# Calculated Debye temperature, elastic constant C13 and elastic constant C33 of crystals that contain sulfur

The table lists the Debye temperature, elastic constant C13 and elastic constant C33 of 7 crystals that contain sulfur, calculated with PBE in Quantum ESPRESSO.

```
crystal,structure,elastic Debye temperature (K),C13 (GPa),C33 (GPa)
BaSrSO,P4/mmm,310,23,93.9
La2Se2S,P-6m2,158,12,110.1
Zn4TeSe2S,P3m1,262,31,110.1
Zn2CdHgS4,P3m1,242,40,112.4
Mg2ZrTiS6,R3,390,47,112.9
LiInS,P4/mmm,252,1,121.7
Al3GaS6,R3,481,50,168.6
```

The highest Debye temperature belongs to Al3GaS6, at 481 K, and the lowest Debye temperature to La2Se2S, at 158 K. Crystals with a higher Debye temperature mostly have a higher elastic constant C13. BaSrSO and Zn2CdHgS4 go against it. Although the Debye temperature of BaSrSO (310 K) is higher than that of Zn2CdHgS4 (242 K), its elastic constant C13 (23 GPa) is lower than the 40 GPa of Zn2CdHgS4.